## Crystals of three elements compared by elastic constant C33, transverse speed of sound and Young's modulus

The table below lists the elastic constant C33, transverse speed of sound and Young's modulus of 10 crystals of three elements, as calculated with MACE-MPA-0 in MACE 0.3.16.

| crystal | C33 (GPa) | transverse speed of sound (km/s) | Young's modulus (GPa) |
|---|---|---|---|
| TaIr2Mo (P4/mmm) | 504.9 | 2.8 | 356.0 |
| TiNbO4 (P-42_1m) | 300.6 | 3.9 | 197.0 |
| Pt4SbP7 (R3) | 253.2 | 3.1 | 232.2 |
| Zn3CdO4 (R3m) | 200.9 | 2.4 | 88.2 |
| TiTaSi2 (R-3m) | 185.7 | 3.2 | 188.8 |
| HfCdO3 (R32) | 183.7 | 2.1 | 98.8 |
| NiIrSn4 (P4/mmm) | 140.8 | 1.7 | 74.8 |
| ZnSiO3 (R-3c) | 132.8 | 3.0 | 98.6 |
| Cd4HgS5 (R3m) | 81.2 | 1.7 | 39.5 |
| AlCuTe2 (R3m) | 78.1 | 1.9 | 47.4 |

Looking down the column for elastic constant C33, we find the highest value for TaIr2Mo (504.9 GPa) and the lowest for AlCuTe2 (78.1 GPa). Crystals with a higher Young's modulus mostly have a higher elastic constant C33 as well. Not every pair fits, however. For HfCdO3 and Zn3CdO4 the Young's modulus is 98.8 GPa and 88.2 GPa, and the elastic constant C33 is 183.7 GPa and 200.9 GPa, so the higher Young's modulus here goes with the lower elastic constant C33.